**Nitrogen vacancies in crystals that contain nitrogen: calculated outward shift of the neighbours and maximum gap near the Fermi level**

The table lists the outward shift of the neighbours and maximum gap near the Fermi level of 10 nitrogen vacancies in crystals that contain nitrogen, which we calculate with PBE in VASP 6.6.1.

| crystal | crystal structure | defect | mean outward shift of neighbours (Å) | max. gap near the Fermi level (eV) |
|---|---|---|---|---|
| Al2GaIn3N6 | P3m1 | N vacancy (next to 1 Ga and 3 In), cell of 35 atoms | -0.1 | 0.413 |
| Ge3Sn3N8 | Pm | N vacancy (site 5 of 8), cell of 27 atoms | 0.0 | 0.542 |
| ScAl2InN4 | R3m | N vacancy (next to 3 Al and 3 Sc), cell of 31 atoms | 0.1 | 0.813 |
| AlGaIn2N4 | P3m1 | N vacancy (next to 3 Al and 1 Ga), cell of 31 atoms | 0.1 | 0.906 |
| YN | zinc blende | N vacancy, cell of 31 atoms | 0.1 | 1.111 |
| InAlN2 | I-42d | N vacancy, cell of 31 atoms | 0.2 | 1.496 |
| Al2GaN3 | P3m1 | N vacancy (site 1 of 6), cell of 47 atoms | -0.1 | 1.855 |
| Al2Ga3InN6 | Cm | N vacancy (next to 1 Al, 1 Ga and 2 In), cell of 35 atoms | -0.1 | 2.191 |
| AlB5N6 | P31m | N vacancy (site 1 of 3), cell of 35 atoms | 0.1 | 2.209 |
| Si3N4 | P31c | N vacancy (site 2 of 4), cell of 27 atoms | -0.1 | 2.373 |

In this table, outward shift of the neighbours and maximum gap near the Fermi level show no clear relation.